**The layer spacing and work function of sheets that contain tellurium**

The following table gives the calculated layer spacing and work function of 10 sheets that contain tellurium. The calculations were carried out with r2SCAN+D3(BJ) in VASP.

| crystal | form | layer spacing (Å) | work function (eV) |
|---|---|---|---|
| SnTeS | 4 layers | 6.1669 | 5.0 |
| ZrNbTe2S2 | 2 layers | 6.4919 | 4.9 |
| ZrHfTe2Se2 | 2 layers | 6.5879 | 5.1 |
| TiTe2 | 2 layers | 6.6721 | 5.0 |
| PtTe | 4 layers | 6.7534 | 4.7 |
| TaIrTe4 | 2 layers | 6.7583 | 4.5 |
| VTe2 | 2 layers | 6.7717 | 5.0 |
| CuTe | 4 layers | 7.0443 | 4.7 |
| Ti2PTe2 | turned 180°, Te over P | 9.6645 | 5.0 |
| InSbTe3 | 2 layers | 10.2531 | 5.2 |

The largest layer spacing in the table is found for InSbTe3 (10.2531 Å), and the smallest layer spacing for SnTeS (6.1669 Å). Within this set of crystals, the work function shows no evident dependence on the layer spacing.